Logged here are 8 films with (110) faces with their maximum atomic spin moment and work function, computed at the LDA level using CP2K. The crystal structures had been relaxed beforehand with PBE.

| crystal | crystal structure | film | max. spin moment of an atom (μB) | work function (eV) |
|---|---|---|---|---|
| Fe2NiCu(110) | P4/mmm | 3.6 Å | 3.016 | 4.57 |
| FeCo(110) | CsCl type | 8.0 Å | 2.984 | 4.57 |
| Fe3Si(110) | Fm-3m | 4.0 Å | 2.909 | 4.63 |
| Ti3SeO5(110) | – | 10 Å, Se at the surface | 0.278 | 5.63 |
| Ti3SO5(110) | – | 10 Å, S at the surface | 0.231 | 6.03 |
| Al2CoNi(110) | P4/mmm | 4.1 Å | 0.000 | 4.85 |
| TiCo2Sn(110) | Heusler | 4.3 Å | 0.000 | 4.32 |
| CoNiSi2(110) | Pmm2 | 6.6 Å | 0.000 | 5.04 |

The largest work function in the table belongs to Ti3SO5(110) (6.03 eV), and the smallest to TiCo2Sn(110) (4.32 eV). In this table there is no clear relation between maximum atomic spin moment and work function. Averaged over the 3 crystals that contain titanium, the work function is 5.33 eV. For the remainder the average is 4.73 eV.